### The minimum optical phonon frequency, elastic constant C13 and volume per atom of crystals of space group R-3m

The table lists 15 crystals of space group R-3m with their minimum optical phonon frequency, elastic constant C13 and volume per atom. All values were calculated with SevenNet-0 in SevenNet 0.13.0.

| crystal | min. optical phonon at Γ (cm⁻¹) | C13 (GPa) | volume per atom (Å³) |
|---|---|---|---|
| AlAg | 121.72 | 85 | 16.96 |
| HfCrC2 | 120.81 | 144 | 10.44 |
| Fe2CoNi | 80.81 | 86 | 11.29 |
| TiTaW2Mo4 | 74.53 | 216 | 16.21 |
| Al4Co | 53.95 | 77 | 14.97 |
| InCuF4 | 52.17 | 71 | 12.77 |
| MnCuS2 | 30.95 | 54 | 15.18 |
| Cs4TiGeCl12 | 17.90 | 7 | 33.10 |
| CaLi4CdSn2 | −31.51 | 17 | 20.55 |
| NaIF2 | −66.65 | 21 | 22.57 |
| GaCuF4 | −71.18 | 89 | 11.31 |
| Rb4AsF | −119.36 | 13 | 34.35 |
| LiSbF4 | −173.39 | 26 | 13.23 |
| AgSbF4 | −184.11 | 45 | 15.66 |
| AlCuF4 | −223.42 | 89 | 10.75 |

In general, a higher elastic constant C13 goes with a smaller volume per atom. Compare AlAg with LiSbF4. The elastic constant C13 is 85 GPa for AlAg and 26 GPa for LiSbF4. The volume per atom is 16.96 Å³ for AlAg and 13.23 Å³ for LiSbF4, so it is larger for the crystal with the higher elastic constant C13. At the top of the range in elastic constant C13 is TiTaW2Mo4, with 216 GPa. At the bottom is Cs4TiGeCl12, with 7 GPa.

Some phonon frequencies in the table may be negative. These are imaginary frequencies, and they mean the structure is not stable in this form.